## Crystals of the Cu3Au type that contain indium: lattice parameter a and density

Listed here are 6 crystals of the Cu3Au type that contain indium together with their lattice parameter a and density. The values come from vdW-DF-cx calculations run in SIESTA. The mean atomic mass is not a result of the calculations. It follows directly from the formula.

```
crystal  mean atomic mass (u)   a (Å)  density (g/cm³)
InAg3                     110  4.1731             10.0
LuIn3                     130  4.5473              9.2
LaIn3                     121  4.7326              7.6
YIn3                      108  4.5883              7.4
ScIn3                      97  4.4803              7.2
MgIn3                      92  4.6155              6.2
```

Crystals with a higher density tend to have a higher mean atomic mass as well. Compare InAg3 with LuIn3: the density is 10.0 g/cm³ for InAg3 and 9.2 g/cm³ for LuIn3, so InAg3 has the higher density. Its mean atomic mass, however, is lower, 110 u against 130 u. Although the atoms of LuIn3 are heavier than those of InAg3, LuIn3 is less dense. Its volume per atom of 23.507 Å³, compared with 18.169 Å³, more than offsets the extra mass.